### Calculated minimum direct gaps for crystals that contain tellurium

The minimum direct gaps given here for 9 crystals that contain tellurium were obtained by calculation, using LDA as implemented in GPAW 26.7.0 with local orbitals. Before these calculations, all structures were relaxed with a different method, r2SCAN. The mean atomic mass in the table is not a result of the calculations. It follows directly from the chemical formula.

| crystal | mean atomic mass (u) | minimum direct gap (eV) |
|---|---|---|
| CdPbTeS (R3m) | 120 | 0.810 |
| ZnCdTe2 (Cm) | 108 | 0.655 |
| Cd2TeSe (P-4m2) | 108 | 0.240 |
| Mg2BeCd2HgTe6 (Pm) | 104 | 0.881 |
| ZnCdTeSe (Pmm2) | 96 | 0.346 |
| MgZnTe2 (Cm) | 86 | 1.517 |
| Mg2TeSe (P-4m2) | 64 | 1.762 |
| Be2TeSe (P-4m2) | 56 | 3.237 |
| TeO3 (R-3c) | 44 | 1.276 |

The minimum direct gap and the mean atomic mass tend to run in opposite directions here: a larger minimum direct gap usually comes with a lower mean atomic mass. Compare CdPbTeS with ZnCdTeSe. Although CdPbTeS has the larger minimum direct gap (0.810 eV, against 0.346 eV for ZnCdTeSe), its mean atomic mass of 120 u is higher than the 96 u of ZnCdTeSe. Mg2TeSe and TeO3 also go against the tendency. Of the two, Mg2TeSe has the larger minimum direct gap (1.762 eV versus 1.276 eV), and still its mean atomic mass is higher, with 64 u for Mg2TeSe against 44 u for TeO3.